The following table contains calculated mean nearest-neighbour distance, density of states near the Fermi level and density for 7 crystals of space group Cm. All calculations used r2SCAN+rVV10 and were run in VASP.

| crystal | mean nearest-neighbour distance (Å) | DOS within 0.2 eV of the Fermi level (states/eV per atom) | density (g/cm³) |
|---|---|---|---|
| NbWTe4 | 2.74 | 0.474 | 8.28 |
| NbWSe4 | 2.55 | 0.445 | 7.69 |
| NbWS4 | 2.42 | 0.409 | 6.00 |
| TaNb3Sb2As2 | 2.67 | 0.226 | 9.14 |
| AlBAsN | 1.78 | 0.120 | 3.85 |
| AlBPN | 1.73 | 0.088 | 2.71 |
| Si4GeSn3 | 2.48 | 0.016 | 4.42 |

There is a broad tendency for the density of states near the Fermi level to increase with the density: entries with a higher density mostly show a higher density of states near the Fermi level. A comparison of TaNb3Sb2As2 and NbWSe4 runs against this tendency. TaNb3Sb2As2 has the higher density of the two (9.14 g/cm³ against 7.69 g/cm³), while its density of states near the Fermi level (0.226 states/eV per atom) is lower than that of NbWSe4 (0.445 states/eV per atom).

The density of states near the Fermi level rises steadily on going down the group in the series NbWS4 0.409 states/eV per atom, NbWSe4 0.445 states/eV per atom, NbWTe4 0.474 states/eV per atom. The values of density of states near the Fermi level span the interval between 0.016 states/eV per atom, for Si4GeSn3, and 0.474 states/eV per atom, for NbWTe4. Averaged over the 3 crystals that contain tungsten, the density of states near the Fermi level is 0.443 states/eV per atom. For the other crystals the average is 0.113 states/eV per atom.